**Calculated minimum direct gap, effective hole mass and mean nearest-neighbour distance of crystals of space group Fd-3m**

Below you will find 13 crystals of space group Fd-3m, together with their minimum direct gap, effective hole mass and mean nearest-neighbour distance. These numbers were calculated using VASP 6.6.1 and r2SCAN. Bear in mind that the mean atomic mass needs no calculation of this kind, since it comes straight from the formula.

| crystal | minimum direct gap (eV) | mean atomic mass (u) | hole mass (mₑ) | mean nearest-neighbour distance (Å) |
|---|---|---|---|---|
| Pb2Bi2O7 | 2.28 | 86 | 4.35 | 2.207 |
| Sn2Bi2O7 | 3.48 | 70 | 3.29 | 2.133 |
| Ge2Bi2O7 | 3.50 | 61 | 2.69 | 2.010 |
| Hf2Sb2O7 | 2.57 | 65 | 1.78 | 2.123 |
| Y2Ge2O7 | 4.22 | 40 | 1.59 | 1.977 |
| Ti2Sb2O7 | 2.20 | 41 | 1.50 | 2.031 |
| Lu2Si2O7 | 5.86 | 47 | 1.34 | 1.882 |
| La2Sn2O7 | 3.52 | 57 | 1.04 | 2.149 |
| Sc2Sn2O7 | 3.57 | 40 | 1.00 | 2.078 |
| In2Sn2O7 | 1.06 | 53 | 0.90 | 2.089 |
| SnS2 | 1.61 | 61 | 0.88 | 2.577 |
| VAgO3 | 1.27 | 41 | 0.79 | 1.992 |
| TaTlO3 | 1.46 | 87 | 0.77 | 2.149 |

Of the crystals in the table, SnS2 has the largest mean nearest-neighbour distance, at 2.577 Å, and Lu2Si2O7 has the smallest, at 1.882 Å. As a rule, crystals with a higher mean atomic mass also have a larger mean nearest-neighbour distance, though there are exceptions. Compare Lu2Si2O7 with Sc2Sn2O7. Although Lu2Si2O7 has the higher mean atomic mass of the two (47 u and 40 u), its mean nearest-neighbour distance of 1.882 Å is smaller than the 2.078 Å of Sc2Sn2O7. Look at Ge2Bi2O7 2.010 Å, Sn2Bi2O7 2.133 Å, Pb2Bi2O7 2.207 Å. Here one element is replaced by the next one down its group each time, and the mean nearest-neighbour distance goes up with every step.